Maximum atomic spin moment and maximum shift of a host atom of point defects in crystals that contain antimony

VASP 6.6.1 calculations with PBEsol provided the maximum atomic spin moment and maximum shift of a host atom of the 18 point defects in crystals that contain antimony in the table.

```
crystal,crystal structure,defect,max. spin moment of an atom (μB),max. shift of a host atom (Å)
MnNi2Sb,Heusler,"Ni vacancy, cell of 31 atoms",3.5,0.052
Sr2SbCl,P3m1,"Sb vacancy, cell of 35 atoms",0.0,0.229
FeCo2WSb2,Pmma,"Sb vacancy (next to 5 Co, 4 Fe and 2 W), cell of 23 atoms",2.4,1.119
Fe4SbAs,P4mm,"As interstitial, cell of 25 atoms",2.5,1.967
FeSbO3,R3c,"O vacancy, cell of 29 atoms",3.6,0.353
Ba2SbI,P3m1,"I vacancy, cell of 35 atoms",0.0,0.090
Ga6Sb3AsP2,P3m1,"Ga-on-P antisite (site 1 of 2), cell of 36 atoms",0.0,0.070
AlGa4Sb5,R3m,"Ga vacancy (site 2 of 4), cell of 29 atoms",0.1,0.401
CsSbP2O8,P-3,"P vacancy, cell of 35 atoms",0.4,2.481
Li2TaSbO6,R3,"Li vacancy (site 1 of 2), cell of 39 atoms",0.1,0.093
Sb2S3,–,"Sb-on-S antisite (2-fold site), sheet, cell of 30 atoms",0.2,0.120
GeBiSbTe4,–,"Ge vacancy, sheet, cell of 27 atoms",0.0,0.264
LaCeSb2Te2,P4mm,"Te vacancy (next to 4 Ce and 1 La), cell of 23 atoms",0.7,0.091
Co2Sb,P4/nmm,"Sb-on-Co antisite (12-fold site), cell of 24 atoms",0.9,0.215
MnPtSb,half-Heusler,"Mn vacancy, cell of 23 atoms",3.7,0.074
Li2NbSbO6,R-3,"Li vacancy, cell of 39 atoms",0.1,0.103
In5SbAs4,R3m,"In-on-As antisite (site 1 of 4), cell of 30 atoms",0.0,0.104
K3Sb,Fm-3m,"Sb vacancy, cell of 31 atoms",0.0,0.302
```

The 3 crystals in the table that contain iron differ in mean maximum atomic spin moment from the others: 2.8 μB compared with 0.6 μB. In this table the maximum shift of a host atom and the maximum atomic spin moment show no clear relation.